### Data for crystals that contain selenium: calculated minimum direct gaps

We calculated the minimum direct gaps of 20 crystals that contain selenium with optB86b-vdW. The calculations were run in VASP, and the results are collected in the table below. All structures were first relaxed with PBEsol. Only then were the listed properties calculated, with a different method. The mean atomic mass is not a result of the calculations. It follows directly from the chemical formula.

| crystal | structure | minimum direct gap (eV) | mean atomic mass (u) |
|---|---|---|---|
| GeSe2 | I-42d | 1.6 | 76.9 |
| ZnHgSiSe2S2 | P-4 | 1.4 | 73.7 |
| CdPbSeS | R3m | 0.9 | 107.7 |
| ZnCdSeS | R3m | 0.6 | 72.2 |
| ZnCd4Se2S3 | Imm2 | 0.7 | 76.9 |
| Pb2SeSO6 | Pm | 3.0 | 62.1 |
| Mg2SeS | Pmmn | 2.1 | 39.9 |
| Ga2Tl2Te3Se | Fmm2 | 0.3 | 126.2 |
| Ga2Se3 | Cc | 1.0 | 75.3 |
| Zn2Cd2Te3Se | C2 | 0.8 | 102.2 |
| Mg3Cd4Te6Se | Cm | 1.2 | 97.7 |
| Zr3HfSe8 | I-42m | 0.7 | 90.3 |
| Pb4Se3S | Pmmm | 0.2 | 137.2 |
| GeSnSeS3 | P1 | 1.7 | 61.1 |
| Hg3Pb2Se5 | I-4m2 | 0.4 | 141.1 |
| Pb4Se3S | P4/mmm | 0.2 | 137.2 |
| SiGeSeS3 | P1 | 2.1 | 46.0 |
| GePbSeS3 | P1 | 0.7 | 75.8 |
| Pb2TeSe | R-3m | 0.5 | 155.2 |
| Cd2SeS | P3m1 | 0.7 | 84.0 |

The mean atomic mass and the minimum direct gap tend to run in opposite directions here. Where the mean atomic mass is higher, the minimum direct gap is mostly smaller. Compare Mg3Cd4Te6Se with ZnCdSeS: the mean atomic mass of Mg3Cd4Te6Se is higher (97.7 u against 72.2 u), while its minimum direct gap is larger (1.2 eV against 0.6 eV). This runs against the tendency. The mean atomic mass hardly differs between Pb2SeSO6 and GeSnSeS3, at 62.1 u and 61.1 u. Their minimum direct gaps, 3.0 eV and 1.7 eV, differ clearly.